You'll find 9 point defects in crystals that contain magnesium listed below together with their outward shift of the neighbours and gap between filled and empty levels, each calculated with PBE using VASP 6.6.1.

| crystal | crystal structure | defect | mean outward shift of neighbours (Å) | gap between filled and empty levels (eV) |
|---|---|---|---|---|
| MgF2 | P4_2/mnm | Mg vacancy, cell of 23 atoms | 0.167 | 0.0 |
| SrMg2Sb2 | P-3m1 | Sr-on-Mg antisite, cell of 30 atoms | 0.198 | 1.0 |
| Mg4Te3Se | Cm | Se vacancy, cell of 31 atoms | -0.082 | 1.4 |
| MgZnO2 | P4/mmm | O vacancy (next to 2 Mg and 4 Zn), +3% biaxial strain in the (001) plane, cell of 31 atoms | -0.060 | 1.7 |
| MgCdSeS | R3m | S-on-Se antisite, cell of 28 atoms | -0.093 | 1.6 |
| Mg2SiSnN4 | I-4 | Mg-on-Si antisite, cell of 40 atoms | 0.272 | 0.0 |
| Mg3ZnO4 | R-3m | O vacancy (next to 6 Mg), cell of 31 atoms | 0.015 | 0.9 |
| Mg3Zn2CdO6 | P3m1 | Cd-on-Zn antisite (site 1 of 2), cell of 36 atoms | 0.182 | 0.9 |
| Mg5ZnO6 | P-6m2 | O vacancy (site 4 of 4), cell of 35 atoms | -0.081 | 2.3 |

On the whole, crystals with a larger outward shift of the neighbours have a smaller gap between filled and empty levels, though not without exceptions. Take the Sr-on-Mg antisite in SrMg2Sb2 and the Mg vacancy in MgF2, which do not fit: the outward shift of the neighbours of the Sr-on-Mg antisite in SrMg2Sb2 is larger (0.198 Å, against 0.167 Å for the Mg vacancy in MgF2), whilst its gap between filled and empty levels is larger (1.0 eV, against 0.0 eV). The same happens with the O vacancy in MgZnO2 and the Se vacancy in Mg4Te3Se. The O vacancy in MgZnO2 has the larger outward shift of the neighbours, at -0.060 Å compared with -0.082 Å, and yet its gap between filled and empty levels is larger, at 1.7 eV compared with 1.4 eV for the Se vacancy in Mg4Te3Se. Averaged over the 4 crystals that contain oxygen, the gap between filled and empty levels is 1.4 eV. For the others it is 0.8 eV.